# Survey of mean nearest-neighbour distance and density in crystals that contain gallium

This table collects the mean nearest-neighbour distance and density of 13 crystals that contain gallium. The values come from MACE-MPA-0 calculations carried out in MACE 0.3.16. Unlike the other columns, the mean atomic mass requires no calculation, only the formula.

```
crystal            mean nearest-neighbour distance (Å)  mean atomic mass (u)  density (g/cm³)
Ta3Ga (Pm-3n)                                     2.63                153.14             15.2
YGaIn2Sb4 (Pmm2)                                  2.99                109.41              6.6
Ga3Pd7 (C2/m)                                     2.57                 95.41             10.5
Ga2TeS2 (I4_1md)                                  2.38                 66.23              4.0
GaCd2CuS4 (Cm)                                    2.35                 60.79              4.3
AlGaIn2P4 (Pm)                                    2.43                 56.28              3.9
GaSbN2 (P3m1)                                     2.04                 54.87              5.3
Al2GaBAs4 (P-42m)                                 2.28                 54.27              4.3
Al2GaIn5N8 (Pm)                                   2.00                 50.62              6.0
AlGa3In2N6 (P31m)                                 1.97                 45.82              6.0
Sc2AlGa3N6 (P3m1)                                 2.14                 34.18              5.6
Al2GaN3 (Imm2)                                    1.91                 27.62              4.2
Al5GaN6 (Cm)                                      1.91                 24.06              3.7
```

Where the mean atomic mass is higher, the mean nearest-neighbour distance is mostly larger too. An exception is Al2GaIn5N8. With a higher mean atomic mass than Sc2AlGa3N6 (50.62 u and 34.18 u), it has the smaller mean nearest-neighbour distance (2.00 Å and 2.14 Å).